# Calculated formation energy, mean nearest-neighbour distance and density for crystals that contain zirconium

The values in this table were calculated, not taken from elsewhere: formation energy, mean nearest-neighbour distance and density for 7 crystals that contain zirconium, from LDA runs in VASP. The mean atomic mass did not need a calculation and simply followed from the chemical formula.

| crystal | structure | formation energy (eV/atom) | mean atomic mass (u) | mean nearest-neighbour distance (Å) | density (g/cm³) |
|---|---|---|---|---|---|
| ZrZnCu2S4 | I-42m | -0.88 | 51 | 2.283 | 4.535 |
| Zr2TiSiO8 | Pmm2 | -3.32 | 32 | 1.881 | 5.319 |
| Ba4Zr3SnO12 | Im-3m | -3.44 | 57 | 2.241 | 6.611 |
| ZrTaSi4 | Pmma | -0.54 | 64 | 2.531 | 6.967 |
| Zr2HfNbSi4 | Pm | -0.89 | 71 | 2.542 | 7.209 |
| ZrNbN2 | I4_1/amd | -1.80 | 53 | 2.207 | 8.040 |
| ZrNi5 | F-43m | -0.36 | 64 | 2.434 | 9.115 |

There was a general tendency for a larger mean nearest-neighbour distance to go with a higher mean atomic mass. One exception was ZrZnCu2S4: its mean nearest-neighbour distance was larger than that of Ba4Zr3SnO12 (2.283 Å against 2.241 Å), yet its mean atomic mass was lower (51 u against 57 u). The smallest mean nearest-neighbour distance belonged to Zr2TiSiO8 (1.881 Å) and the largest mean nearest-neighbour distance to Zr2HfNbSi4 (2.542 Å).